### Results for crystals that contain cadmium, formation energy and mean nearest-neighbour distance

Below are the formation energy and mean nearest-neighbour distance for 17 crystals that contain cadmium, calculated with PET-MAD-S 1.6 as implemented in UPET 0.3.1. The mean atomic mass in the table is not a calculated result but follows directly from the formula.

```
crystal        structure  formation energy (eV/atom)  mean nearest-neighbour distance (Å)  mean atomic mass (u)
SrCdF4            P4/mmm                      -3.374                               2.3860                  46.0
CdPbF4            P4/mmm                      -2.530                               2.4024                  65.9
MgZn4Cd3Se3S5         Cm                      -0.957                               2.4154                  63.8
Li4CdP2             R-3m                      -0.638                               2.4908                  28.9
CsYCdN2            P-4m2                      -0.494                               2.5144                  72.4
ZnCdAsI              R3m                      -0.366                               2.5291                  94.9
Zn2Cd2TeSe3         Pmm2                      -0.739                               2.5404                  90.0
CdHgAsBr             R3m                      -0.343                               2.6368                 117.0
Mg2Zn3CdTe6         P3m1                      -0.739                               2.6951                  93.6
Cd4Te3Se           I-42m                      -0.621                               2.7399                 113.9
Cd4SeS3             R-3m                      -0.725                               2.7413                  78.1
Cd2Hg3Te4Se         Imm2                      -0.365                               2.7778                 141.6
Cd4Te3Se           P-4m2                      -0.619                               2.7790                 113.9
Cd3Se2S            P-3m1                      -0.685                               2.7899                  87.9
HgCdTe2              R3m                      -0.397                               2.8378                 142.1
CdSn4Te4Se          I4mm                      -0.325                               3.0278                 117.7
CaLaCd4            F-43m                      -0.381                               3.1630                 104.8
```

There is a general tendency for the formation energy to be higher where the mean atomic mass is higher, with some exceptions. The trend breaks for Mg2Zn3CdTe6 relative to CsYCdN2, where a higher mean atomic mass (93.6 u rather than 72.4 u) comes with a formation energy that is lower, namely -0.739 eV/atom rather than -0.494 eV/atom. The formation energy spans from -3.374 eV/atom for SrCdF4 up to -0.325 eV/atom for CdSn4Te4Se. Whether all of these crystals can actually be made is not something these calculations can answer, and some have so far existed only on paper.